Listed here are 12 point defects in crystals that contain germanium with their maximum atomic spin moment and maximum gap near the Fermi level, as calculated with LDA in CP2K. Before these calculations I relaxed the crystal structures with a different method, PBE.

| crystal | crystal structure | defect | max. spin moment of an atom (μB) | max. gap near the Fermi level (eV) |
|---|---|---|---|---|
| Mg2TiGeO6 | R3 | Mg-on-Ti antisite, cell of 40 atoms | 0.23 | 3.10 |
| GePbB2O6 | R-3 | Bi-doped, cell of 40 atoms | 0.84 | 3.11 |
| GeO2 | P4_2/mnm | F interstitial, cell of 25 atoms | 0.66 | 1.00 |
| TiGeO4 | Cmmm | Ge vacancy, cell of 23 atoms | 1.04 | 1.35 |
| Si5GeN8 | Pm | C-doped, cell of 28 atoms | 0.73 | 2.83 |
| GeC7 | P-43m | H interstitial, cell of 65 atoms | 0.59 | 1.19 |
| Zn2GeSnO6 | R3 | Sn vacancy, cell of 39 atoms | 0.00 | 1.54 |
| SiGe3O8 | P2/m | 3.12% N | 0.82 | 1.04 |
| Mg2SiGeO6 | R3 | Ga-doped, cell of 40 atoms | 0.10 | 3.87 |
| Si4GeSnN8 | Pm | N-on-Si antisite (site 4 of 4), cell of 28 atoms | 0.42 | 0.29 |
| Ge2SnN4 | Imma | Ge vacancy (6-fold site), cell of 27 atoms | 0.00 | 0.49 |
| Ge2SiN4 | Cc | Si vacancy, cell of 27 atoms | 0.75 | 1.47 |

Sorting the crystals by maximum gap near the Fermi level brings no clear order into their maximum atomic spin moment. Among the crystals that contain tin, 3 in all, the maximum atomic spin moment averages 0.14 μB. The remaining crystals average 0.64 μB.